## Progress table: bulk modulus and density of states near the Fermi level of crystals of two elements

The table below lists the bulk modulus and density of states near the Fermi level I have calculated so far for 7 crystals of two elements, using PBE+D3(BJ) in Quantum ESPRESSO 7.5.

| crystal | bulk modulus (GPa) | DOS within 0.2 eV of the Fermi level (states/eV per atom) |
|---|---|---|
| SnTe2 (P6_3mc) | 47.5 | 0.52 |
| LaS (rock salt) | 87.8 | 0.55 |
| InN (rock salt) | 171.2 | 0.01 |
| InTe (rock salt) | 47.4 | 0.46 |
| InS (P6_3/mmc) | 30.9 | 0.49 |
| LuS (rock salt) | 114.5 | 0.41 |
| CdO (rock salt) | 135.9 | 0.04 |

Among these results, InN has the lowest density of states near the Fermi level (0.01 states/eV per atom) and LaS the highest density of states near the Fermi level (0.55 states/eV per atom). On the whole, a lower bulk modulus is mostly found in the crystals whose density of states near the Fermi level is higher. The trend does not hold for LaS and InTe. Although the density of states near the Fermi level of LaS is higher (0.55 states/eV per atom compared with 0.46 states/eV per atom), its bulk modulus of 87.8 GPa is higher than the 47.4 GPa of InTe. The 3 crystals that contain sulfur have a mean density of states near the Fermi level of 0.48 states/eV per atom, while the others average 0.26 states/eV per atom.